**Table of outward shift of the neighbours, gap between filled and empty levels, maximum shift of a host atom and defect formation energy for selenium vacancies in crystals that contain selenium**

Listed below are 8 selenium vacancies in crystals that contain selenium and their outward shift of the neighbours, gap between filled and empty levels, maximum shift of a host atom and defect formation energy, each computed in Quantum ESPRESSO 7.5 with PBEsol.

| crystal | crystal structure | defect | mean outward shift of neighbours (Å) | gap between filled and empty levels (eV) | max. shift of a host atom (Å) | defect formation energy (eV) |
|---|---|---|---|---|---|---|
| Cd4Se3S | P-43m | Se vacancy, cell of 31 atoms | -0.5 | 1.436 | 0.48 | 2.805 |
| Cd2SeS | P-4m2 | Se vacancy, cell of 31 atoms | -0.4 | 1.436 | 0.66 | 2.691 |
| Al3InHg2Se8 | C2 | Se vacancy (site 1 of 4), cell of 27 atoms | -0.3 | 1.300 | 1.49 | 2.176 |
| InTlSe2 | I4/mcm | Se vacancy, cell of 31 atoms | -0.2 | 0.482 | 0.28 | 1.952 |
| Zn2SeS | P-4m2 | Se vacancy, cell of 31 atoms | -0.2 | 1.872 | 0.69 | 3.426 |
| Pb2SeS | P4/mmm | Se vacancy, cell of 31 atoms | -0.1 | 0.000 | 0.11 | 2.019 |
| PbSe | I4/mmm | Se vacancy, +1% biaxial strain in the (001) plane, cell of 31 atoms | 0.0 | 0.000 | 0.06 | 2.306 |
| MgPbTeSe | R3m | Se vacancy, cell of 27 atoms | 0.0 | 0.510 | 0.35 | 2.668 |

When the crystals are compared in pairs, the one with the larger gap between filled and empty levels usually also has the larger maximum shift of a host atom. Compare the Se vacancy in Cd4Se3S and the Se vacancy in Al3InHg2Se8: the gap between filled and empty levels is larger for the Se vacancy in Cd4Se3S (1.436 eV against 1.300 eV), whereas the maximum shift of a host atom of the Se vacancy in Cd4Se3S is smaller (0.48 Å against 1.49 Å). This does not follow the tendency. Separating the 3 crystals that contain lead from the others gives mean gaps between filled and empty levels of 0.170 eV and 1.305 eV, respectively.

Neutral defects are considered, with energies referred to the pure elements as the source and sink of atoms.